Listed below are the volume per atom, band gap and density of 8 crystals of space group C2/m that contain bromine, as calculated using PBEsol and the unnamed code. The mean atomic mass is not a calculated quantity but follows directly from the chemical formula.

| crystal | volume per atom (Å³) | mean atomic mass (u) | band gap (eV) | density (g/cm³) |
|---|---|---|---|---|
| Cs6RbKI4Br4 | 48.350 | 109.3 | 3.80 | 3.75 |
| Na3Li3CdBr8 | 24.654 | 56.1 | 3.28 | 3.78 |
| Cs4ZrHfI8Br4 | 40.367 | 118.7 | 1.72 | 4.88 |
| CdSbS2Br | 23.882 | 75.6 | 1.55 | 5.26 |
| PbSbS2Br | 27.578 | 94.6 | 1.13 | 5.70 |
| In2IBr | 32.609 | 109.1 | 0.83 | 5.56 |
| Bi7Br3 | 32.871 | 170.3 | 0.00 | 8.60 |
| Ta2Br | 18.568 | 147.3 | 0.00 | 13.17 |

For most of the crystals, a larger band gap goes together with a lower density. An exception is PbSbS2Br: its band gap (1.13 eV) is larger than that of In2IBr (0.83 eV), yet its density (5.70 g/cm³) is higher than that of In2IBr (5.56 g/cm³).